Each row of the table is one of 10 crystals of three elements. The bulk modulus and minimum optical phonon frequency are given for each. The calculations used MACE-MPA-0 and were run in MACE.

| crystal | structure | bulk modulus (GPa) | min. optical phonon at Γ (cm⁻¹) |
|---|---|---|---|
| Ru2SiC | P2_1 | 150 | 125.42 |
| Ca3AlN3 | P4/mmm | 74 | 105.49 |
| YNiCu | Imma | 95 | 78.99 |
| TaW4C5 | P-6m2 | 456 | 75.27 |
| TiNbCo4 | F-43m | 203 | 69.99 |
| TaRu2W | Pmmm | 242 | 67.12 |
| Co3PtRh | R3m | 212 | 55.97 |
| HfTi3Se8 | C2/m | 44 | 41.31 |
| CaNi2Se4 | spinel | 61 | 40.34 |
| Ta5Nb2Ru7 | P4/mmm | 206 | 20.15 |

Start with the extremes. TaW4C5 has the highest bulk modulus in the table, at 456 GPa. HfTi3Se8 has the lowest, at 44 GPa. In this table, knowing the bulk modulus of a crystal tells you little about its minimum optical phonon frequency. The two are not clearly linked. Now group the crystals. Take the 3 that contain tantalum. Their bulk modulus averages 301 GPa. For the rest, the average is 120 GPa. Take TiNbCo4 and Ta5Nb2Ru7. By bulk modulus they are almost twins, at 203 GPa and 206 GPa. By minimum optical phonon frequency they differ clearly, at 69.99 cm⁻¹ and 20.15 cm⁻¹.